## Films that contain cadmium: band gap and surface energy

Calculations with r2SCAN in VASP give the band gap and surface energy shown here. The set holds 9 films that contain cadmium.

```
crystal           crystal structure    film  band gap (eV)  surface energy (J/m²)
ThCd3(0001)                P6_3/mmc   7.3 Å           0.00                  1.026
MgZn2CdO4(010)                 Amm2   4.0 Å           0.00                  2.853
Cd3Os4Si3(100)                 C2/m  14.0 Å           0.00                  1.268
MgZnCdO3(100)                P2_1/m  11.0 Å           0.00                  2.015
CdCu2GeSe4(100)               I-42m  11.5 Å           0.90                  0.693
CdS(10-10)                NiAs type   9.9 Å           1.07                  0.580
Cd2HgTeS2(11-20)               P3m1   8.6 Å           1.50                  0.241
Cd2SeS(11-20)                  P3m1   6.3 Å           2.28                  0.388
CdSe(11-20)                wurtzite   4.3 Å           2.54                  0.296
```

As a rule, a higher surface energy goes with a smaller band gap. Some crystals may not follow it. One exception is Cd2SeS(11-20) compared with Cd2HgTeS2(11-20). The surface energy of Cd2SeS(11-20) is higher (0.388 J/m² against 0.241 J/m²). Its band gap, 2.28 eV, is still larger than the 1.50 eV of Cd2HgTeS2(11-20). Surface energy spans from 0.241 J/m² for Cd2HgTeS2(11-20) to 2.853 J/m² for MgZn2CdO4(010). So MgZn2CdO4(010) has the highest surface energy and Cd2HgTeS2(11-20) the lowest surface energy.